For this exercise, the band gap and lattice parameter a of 6 crystals of space group Pn-3m that contain oxygen were calculated with vdW-DF-C09, using SIESTA 5.4.2, and collected in the table below. The mean atomic mass in the table was not a result of the calculations but followed directly from the formula.

```
crystal  mean atomic mass (u)  band gap (eV)  a (Å)
Li2O                     9.96            2.6  4.210
Na2O                    20.66            0.7  5.019
Cu2O                    47.70            0.5  4.245
Hg2O                   139.06            0.0  5.105
In2O                    81.88            0.0  5.109
Ag2O                    77.25            0.0  4.735
```

At one end of the range stood In2O, with a lattice parameter a of 5.109 Å, the largest lattice parameter a in the table. At the other end stood Li2O, with 4.210 Å. As a rule, though not without exceptions, the crystals with the larger lattice parameter a were also those with the higher mean atomic mass.

This did not hold for Na2O and Cu2O. Although the lattice parameter a was larger for Na2O (5.019 Å) than for Cu2O (4.245 Å), the mean atomic mass of Na2O (20.66 u) was lower than that of Cu2O (47.70 u). The crystals Hg2O and In2O had nearly the same lattice parameter a, 5.105 Å and 5.109 Å, but clearly different mean atomic masses, 139.06 u and 81.88 u.